The following table covers 9 crystals of four elements. Their Debye temperature, longitudinal speed of sound, shear modulus and effective electron mass are not measured values but results of PBE calculations that I carried out with VASP.

```
crystal      structure  elastic Debye temperature (K)  longitudinal speed of sound (km/s)  shear modulus (GPa)  electron mass (mₑ)
Cs2NaYF6         Fm-3m                         242.44                               3.534                 16.2               0.467
Al3InSb2As2       Pmm2                         286.72                               4.631                 30.2               0.060
CaTiTeO2        P4/mmm                         410.24                               5.824                 47.8               0.421
K2MgZnF6         Fm-3m                         451.88                               5.857                 36.4               0.529
ScZnInO4           R3m                         445.97                               6.345                 51.8               0.255
KLaSn2O6        P4/mmm                         504.81                               6.404                 82.3               0.190
Rb2TaNbO6        Fm-3m                         587.86                               7.117                120.1               0.404
Li2NbSbO6          R-3                         661.60                               7.420                 98.3               0.694
ScAlGa2O6           R3                         644.27                               7.857                 88.4               0.364
```

No clear trend links the Debye temperatures in the table to the effective electron masses.